# Distance to the site's neighbours, maximum atomic spin moment, gap between filled and empty levels and change in volume per atom of vanadium-doped crystals that contain germanium

7 vanadium-doped crystals that contain germanium with their distance to the site's neighbours, maximum atomic spin moment, gap between filled and empty levels and change in volume per atom, calculated with PBE in VASP 6.6.1.

```
crystal,crystal structure,defect,mean distance to neighbours (Å),max. spin moment of an atom (μB),gap between filled and empty levels (eV),change in volume (%)
Ge2SiN4,I-42d,"V-doped, cell of 28 atoms",1.8694,0.90,0.51,2.231
Si2GeN4,I-42d,"V-doped, cell of 28 atoms",1.8865,0.93,0.14,0.673
HfGeO4,I4_1/a,"V-doped, cell of 24 atoms",2.1275,1.01,0.53,-2.695
Ti2Pt2SiGe,R3m,"V-doped, −0.8% biaxial strain in the (0001) plane, cell of 24 atoms",2.7972,1.13,0.00,-0.233
SiGeO4,Pnc2,"V-doped, cell of 24 atoms",1.9250,0.97,0.24,0.721
TiGeO4,Cmmm,"V-doped, cell of 24 atoms",1.9450,0.84,0.22,-0.952
GeSn3O8,Cmmm,"V-doped, cell of 24 atoms",1.9700,0.97,0.14,-2.601
```

Maximum atomic spin moment and distance to the site's neighbours tend to rise together in this table. An exception is V-doped Si2GeN4: its maximum atomic spin moment is larger than that of V-doped TiGeO4 (0.93 μB against 0.84 μB), yet its distance to the site's neighbours is smaller (1.8865 Å against 1.9450 Å). Of all entries, V-doped Ti2Pt2SiGe has the largest maximum atomic spin moment and V-doped TiGeO4 the smallest maximum atomic spin moment, with 1.13 μB and 0.84 μB.